## Table of maximum shift of a host atom, gap between filled and empty levels and defect formation energy: oxygen interstitials

The table below gives the maximum shift of a host atom, gap between filled and empty levels and defect formation energy of 8 oxygen interstitials. All values were calculated with PBEsol in VASP.

```
crystal     crystal structure                                                                   defect  max. shift of a host atom (Å)  gap between filled and empty levels (eV)  defect formation energy (eV)
CaSeO4                 P6_222                                         O interstitial, cell of 37 atoms                          1.431                                     2.252                         1.876
ZrO2                 P4_2/nmc                                         O interstitial, cell of 25 atoms                          1.183                                     3.325                         1.542
ZrTi3O8                    Cm                                         O interstitial, cell of 37 atoms                          0.704                                     2.361                         0.811
CdZnS2                   P3m1                                         O interstitial, cell of 37 atoms                          0.503                                     1.376                        -0.287
Zn2CdSeS2                P3m1                                         O interstitial, cell of 25 atoms                          0.615                                     0.749                        -0.289
Be4CdSe2S3                R3m                                         O interstitial, cell of 31 atoms                          0.386                                     1.439                        -0.966
Al2SbAs                   R3m                                         O interstitial, cell of 29 atoms                          0.576                                     0.000                        -2.131
Si                       R-3m  O interstitial, −2% biaxial strain in the (111) plane, cell of 33 atoms                          0.415                                     0.402                        -2.620
```

No crystal in the table exceeds the gap between filled and empty levels of the O interstitial in ZrO2, which is 3.325 eV, and none falls below that of the O interstitial in Al2SbAs, which is 0.000 eV. As a rule, the defect formation energy is higher where the gap between filled and empty levels is larger, though the rule is not strict.

Compare the O interstitial in ZrO2 with the O interstitial in CaSeO4. The gap between filled and empty levels of the O interstitial in ZrO2 is larger (3.325 eV against 2.252 eV), while its defect formation energy is lower (1.542 eV against 1.876 eV), contrary to the tendency. The mean gap between filled and empty levels is 2.646 eV for the 3 crystals that contain oxygen and 0.793 eV for all others. For the defects, two conventions apply: they are neutral, and atoms are exchanged with the pure elements.